### Calculated maximum gap near the Fermi level and distance to the site's neighbours of bromine-doped crystals that contain sulfur

This table gives the maximum gap near the Fermi level and distance to the site's neighbours of 11 bromine-doped crystals that contain sulfur, as obtained from PBEsol calculations carried out in VASP.

```json
[
  {"crystal": "Zn3Cd3SeS5", "crystal structure": "P3m1", "defect": "Br-doped, cell of 36 atoms", "max. gap near the Fermi level (eV)": 0.864, "mean distance to neighbours (Å)": 2.80},
  {"crystal": "ZnS", "crystal structure": "zinc blende", "defect": "Br-doped, cell of 32 atoms", "max. gap near the Fermi level (eV)": 1.946, "mean distance to neighbours (Å)": 2.63},
  {"crystal": "Zn5CdS6", "crystal structure": "P3m1", "defect": "Br-doped, cell of 36 atoms", "max. gap near the Fermi level (eV)": 1.269, "mean distance to neighbours (Å)": 2.69},
  {"crystal": "Zn2TeS", "crystal structure": "R3m", "defect": "Br-doped, cell of 28 atoms", "max. gap near the Fermi level (eV)": 0.591, "mean distance to neighbours (Å)": 2.69},
  {"crystal": "Ag2S", "crystal structure": "Cmcm", "defect": "Br-doped, −2.4% biaxial strain in the (001) plane, cell of 24 atoms", "max. gap near the Fermi level (eV)": 0.383, "mean distance to neighbours (Å)": 2.79},
  {"crystal": "HfS2", "crystal structure": "–", "defect": "Br-doped, sheet, cell of 36 atoms", "max. gap near the Fermi level (eV)": 1.121, "mean distance to neighbours (Å)": 2.80},
  {"crystal": "Zn2SeS", "crystal structure": "Pmn2_1", "defect": "Br-doped, cell of 32 atoms", "max. gap near the Fermi level (eV)": 1.379, "mean distance to neighbours (Å)": 2.66},
  {"crystal": "MoTeS", "crystal structure": "–", "defect": "Br-doped, sheet, cell of 36 atoms", "max. gap near the Fermi level (eV)": 0.939, "mean distance to neighbours (Å)": 2.59},
  {"crystal": "Mg2SeS", "crystal structure": "C2/m", "defect": "Br-doped, −2.4% biaxial strain in the (11-20) plane, cell of 36 atoms", "max. gap near the Fermi level (eV)": 1.687, "mean distance to neighbours (Å)": 2.79},
  {"crystal": "BaS", "crystal structure": "rock salt", "defect": "Br-doped, cell of 32 atoms", "max. gap near the Fermi level (eV)": 1.910, "mean distance to neighbours (Å)": 3.31},
  {"crystal": "CdZnS2", "crystal structure": "P3m1", "defect": "Br-doped, cell of 36 atoms", "max. gap near the Fermi level (eV)": 1.263, "mean distance to neighbours (Å)": 2.73}
]
```

In this table, the maximum gap near the Fermi level and the distance to the site's neighbours show no clear relation to each other. The largest maximum gap near the Fermi level in the table belongs to Br-doped ZnS, with 1.946 eV, and the smallest maximum gap near the Fermi level to Br-doped Ag2S, with 0.383 eV.